Calculated densities for crystals of two elements

For 11 crystals of two elements, densities were calculated with PBE using the unnamed code. The results are tabulated below. Mean atomic masses are taken from the formulas, not from the calculations. The densities here are probably slightly too low, as PBE usually gives slightly larger volumes than measured.

```
crystal    structure  density (g/cm³)  mean atomic mass (u)
Cd4Se          P-3m1             6.80                 105.7
Hf2O3             Pc             9.98                  81.0
CuO        CsCl type             7.22                  39.8
Be3Au         I4/mmm             8.78                  56.0
HfPb2         P6/mmm            12.22                 197.6
Os2N     cubic Laves            14.41                 131.5
BeAl          P4/mmm             2.37                  18.0
NiN2            Pnnm             5.78                  28.9
NbAs        wurtzite             6.66                  83.9
Tl3F2           R-3m             8.97                 130.2
Sr2C          rutile             3.42                  62.4
```

A higher mean atomic mass generally goes with a higher density in this set. One exception is NbAs compared with Be3Au: its mean atomic mass is higher (83.9 u against 56.0 u), but its density is lower (6.66 g/cm³ against 8.78 g/cm³). NbAs has heavier atoms than Be3Au, yet its volume per atom of 20.93 Å³, against 10.59 Å³, outweighs this and makes it the less dense crystal. Os2N and Tl3F2 have nearly the same mean atomic mass (131.5 u and 130.2 u) but clearly different density (14.41 g/cm³ and 8.97 g/cm³).